## Crystals of two elements: density of states near the Fermi level, formation energy and Fermi velocity

This table covers 13 crystals of two elements. For each crystal it gives the density of states near the Fermi level, formation energy and Fermi velocity. The values come from calculations with PBEsol+SOC in VASP.

\begin{tabular}{lrrrr}
\hline
crystal & structure & DOS within 0.2 eV of the Fermi level (states/eV per atom) & formation energy (eV/atom) & mean Fermi velocity (×10⁵ m/s) \\
\hline
CuIr & WC type & 1.149 & 0.1202 & 2.70 \\
CuRu & WC type & 1.205 & 0.3427 & 3.58 \\
TiMo3 & Fm-3m & 0.770 & -0.1239 & 5.72 \\
TaIr & P4/mmm & 0.759 & -0.5872 & 6.11 \\
TaPt & P4/mmm & 0.565 & -0.6450 & 6.14 \\
VMo3 & Fm-3m & 0.532 & -0.1013 & 6.26 \\
HfRu & CsCl type & 0.225 & -0.7910 & 6.71 \\
Cu2C & antifluorite & 0.495 & 0.8726 & 6.74 \\
NbMo3 & Fm-3m & 0.529 & -0.0779 & 6.82 \\
TiRu & CsCl type & 0.262 & -0.7530 & 6.87 \\
BeAu & R-3m & 0.324 & 0.0218 & 8.77 \\
TlBi2 & P6/mmm & 0.471 & -0.0344 & 9.30 \\
BeAu & CsCl type & 0.237 & -0.1888 & 12.78 \\
\hline
\end{tabular}

Crystals with a higher density of states near the Fermi level mostly have a lower Fermi velocity. An exception is TlBi2. Its density of states near the Fermi level of 0.471 states/eV per atom is higher than the 0.225 states/eV per atom of HfRu. Its Fermi velocity of 9.30 ×10⁵ m/s is higher than the 6.71 ×10⁵ m/s of HfRu. No crystal in the table has a density of states near the Fermi level above that of CuRu, which is 1.205 states/eV per atom. No crystal has one below that of HfRu, which is 0.225 states/eV per atom. Group the crystals by whether they contain copper. There are 3 that do, with a mean density of states near the Fermi level of 0.950 states/eV per atom. The others have a mean density of states near the Fermi level of 0.467 states/eV per atom.